## Crystals of space group R-3, calculated formation energy and bulk modulus

The table below lists the formation energy and bulk modulus of 9 crystals of space group R-3, calculated at the MACE-MPA-0+D3(BJ) level with MACE 0.3.16. Mean atomic mass is included for reference. It is set by the formula and is not a calculated quantity.

| crystal | formation energy (eV/atom) | bulk modulus (GPa) | mean atomic mass (u) |
|---|---|---|---|
| AlInO3 | -2.481 | 196.95 | 38 |
| YAlO3 | -3.408 | 177.54 | 33 |
| Mg6TeSeO12 | -2.281 | 139.83 | 27 |
| NbCuO3 | -1.910 | 129.32 | 41 |
| LaTaSn2O6 | -2.511 | 79.25 | 65 |
| NaNbO3 | -2.615 | 75.67 | 33 |
| NaLiN2O6 | -1.193 | 39.27 | 15 |
| GePTe3 | 0.091 | 30.91 | 97 |
| MgAsSe3 | -0.530 | 27.03 | 67 |

Crystals whose formation energy is higher mostly show a lower bulk modulus. Compare Mg6TeSeO12 with NaNbO3: formation energy -2.281 eV/atom against -2.615 eV/atom, bulk modulus 139.83 GPa against 75.67 GPa. Here the higher formation energy comes with a higher bulk modulus, contrary to the tendency. AlInO3 and LaTaSn2O6 are almost level on formation energy, at -2.481 eV/atom and -2.511 eV/atom, yet the bulk modulus is 196.95 GPa for the one and 79.25 GPa for the other. The highest bulk modulus belongs to AlInO3 (196.95 GPa) and the lowest to MgAsSe3 (27.03 GPa).